For 16 films with (0001) faces, we collect here the mean nearest-neighbour distance, surface energy, density of states near the Fermi level and work function as obtained from PBE calculations carried out in GPAW 26.7.0.

| crystal | crystal structure | film | mean nearest-neighbour distance (Å) | surface energy (J/m²) | DOS within 0.2 eV of the Fermi level (states/eV per atom) | work function (eV) |
|---|---|---|---|---|---|---|
| Zn(0001) | hcp | 9.8 Å | 2.656 | 0.3 | 0.21 | 4.1 |
| Al3Ni2(0001) | P-3m1 | 19.7 Å | 2.439 | 1.7 | 0.26 | 4.2 |
| Ag(0001) | hcp | 12.1 Å | 2.922 | 0.8 | 0.30 | 4.4 |
| LiAg2(0001) | P-3m1 | 13.6 Å | 2.756 | 0.6 | 0.30 | 4.0 |
| Li5Sn2(0001) | R-3m | 6.6 Å | 2.719 | 0.7 | 0.43 | 2.8 |
| Li(0001) | hcp | 10.2 Å | 2.967 | 0.5 | 0.52 | 3.4 |
| ZnPd3(0001) | P6_3/mmc | 4.5 Å | 2.680 | 1.2 | 1.02 | 4.9 |
| WMo3(0001) | R-3m | 5.5 Å | 2.535 | 3.2 | 1.13 | 4.0 |
| Fe3Ni2(0001) | R-3m | 4.1 Å | 2.351 | 2.2 | 1.18 | 4.7 |
| Co(0001) | P6_3/mmc | 6.1 Å | 2.454 | 2.2 | 1.19 | 5.0 |
| ScHf3(0001) | P6_3/mmc | 10.1 Å | 2.998 | 1.6 | 1.33 | 4.2 |
| WPb2(0001) | P6_222 | 7.6 Å | 2.906 | 0.6 | 1.34 | 4.2 |
| Rh(0001) | hcp | 13.2 Å | 2.684 | 2.0 | 1.97 | 5.2 |
| Ni(0001) | hcp | 8.2 Å | 2.473 | 1.8 | 2.05 | 5.1 |
| Pd2Rh(0001) | CdI2 type | 13.5 Å | 2.734 | 1.3 | 2.15 | 5.1 |
| Pd(0001) | hcp | 11.4 Å | 2.765 | 1.2 | 2.40 | 5.3 |

A higher density of states near the Fermi level generally goes along with a larger work function in this set. An example of an exception is provided by WMo3(0001) and Ag(0001). The density of states near the Fermi level is higher for WMo3(0001) (1.13 states/eV per atom) than for Ag(0001) (0.30 states/eV per atom), but the work function is smaller for WMo3(0001), at 4.0 eV against 4.4 eV. Averaged over the 3 crystals that contain palladium, the density of states near the Fermi level is 1.86 states/eV per atom, while the remaining crystals average 0.94 states/eV per atom. Among these crystals, Pd(0001) has the highest density of states near the Fermi level, at 2.40 states/eV per atom, while Zn(0001) has the lowest, at 0.21 states/eV per atom.